Calculated band gap and volume per atom of crystals of space group P3m1 that contain bromine

For 19 crystals of space group P3m1 that contain bromine, the band gap and volume per atom were calculated in GPAW 26.7.0 with PBEsol, and the table collects the results. Band gaps calculated with PBEsol are usually smaller than measured ones.

<table>
<tr><th>crystal</th><th>band gap (eV)</th><th>volume per atom (Å³)</th></tr>
<tr><td>CsTiTlBr6</td><td>1.49</td><td>31.94</td></tr>
<tr><td>Cd2AsBr</td><td>0.00</td><td>30.31</td></tr>
<tr><td>Hg2AsBr</td><td>0.00</td><td>27.27</td></tr>
<tr><td>Ag2BrCl</td><td>0.93</td><td>27.24</td></tr>
<tr><td>CuAgBr2</td><td>0.34</td><td>25.11</td></tr>
<tr><td>Li2Al2P2IBr</td><td>0.00</td><td>25.06</td></tr>
<tr><td>Zn2AsBr</td><td>0.00</td><td>24.88</td></tr>
<tr><td>Au2BrCl</td><td>0.00</td><td>24.87</td></tr>
<tr><td>NaAgBr2</td><td>1.55</td><td>24.42</td></tr>
<tr><td>Cu2IBr</td><td>0.55</td><td>24.40</td></tr>
<tr><td>Cu2AuBr3</td><td>0.00</td><td>23.87</td></tr>
<tr><td>CuAgBrCl</td><td>0.31</td><td>23.52</td></tr>
<tr><td>Li2BrCl</td><td>5.00</td><td>22.64</td></tr>
<tr><td>Cu2BrCl</td><td>0.48</td><td>20.36</td></tr>
<tr><td>Cu2AsBr</td><td>0.00</td><td>19.83</td></tr>
<tr><td>Cu4BrCl3</td><td>0.50</td><td>19.53</td></tr>
<tr><td>Mn2PBr</td><td>0.00</td><td>19.09</td></tr>
<tr><td>LuCuBrN</td><td>1.60</td><td>17.85</td></tr>
<tr><td>LiCrPBr</td><td>0.46</td><td>17.47</td></tr>
</table>

The band gap and the volume per atom did not appear to be related in any clear way here.